Films that contain zirconium: calculated work function, density of states near the Fermi level and mean nearest-neighbour distance

For 11 films that contain zirconium, the work function, density of states near the Fermi level and mean nearest-neighbour distance were calculated with PBE using GPAW and are given below.

```
crystal          crystal structure                     film  work function (eV)  DOS within 0.2 eV of the Fermi level (states/eV per atom)  mean nearest-neighbour distance (Å)
ZrCdCu2(110)               Heusler                    6.8 Å                4.09                                                       0.86                                2.734
Zr2NiSi(001)                     –   8 Å, Si at the surface                3.90                                                       1.07                                2.589
ZrHfSi2(010)                P2_1/m                    3.8 Å                3.93                                                       0.63                                2.579
ZrSi(010)                     Pnma                    5.7 Å                3.74                                                       0.42                                2.553
ZrS(110)                         –    8 Å, S at the surface                3.00                                                       0.56                                2.526
Zr3Pd2Si5(010)                   –  10 Å, Pd at the surface                4.96                                                       0.44                                2.523
ZrHfTi2Si4(010)                  –  10 Å, Zr at the surface                3.73                                                       0.64                                2.522
ZrNiSi2(100)                Pmn2_1                    5.8 Å                4.14                                                       0.64                                2.453
ZrHfC2(001)                      –   9 Å, Zr at the surface                3.77                                                       0.16                                2.289
ZrN(001)                 rock salt                   11.5 Å                2.32                                                       0.35                                2.248
ZrNbC2(11-20)                 R-3m                    9.7 Å                3.47                                                       0.39                                2.176
```

- Of the crystals listed, Zr2NiSi(001) has the highest density of states near the Fermi level (1.07 states/eV per atom) and ZrHfC2(001) the lowest (0.16 states/eV per atom).
- Crystals with a larger mean nearest-neighbour distance mostly have a higher density of states near the Fermi level as well.
- ZrSi(010) does not follow this tendency: its mean nearest-neighbour distance is larger than that of ZrNiSi2(100) (2.553 Å compared with 2.453 Å), yet its density of states near the Fermi level is lower (0.42 states/eV per atom compared with 0.64 states/eV per atom).
- A similar mean nearest-neighbour distance does not imply a similar density of states near the Fermi level: Zr2NiSi(001) and ZrHfSi2(010) have 2.589 Å and 2.579 Å in the first, but 1.07 states/eV per atom and 0.63 states/eV per atom in the second.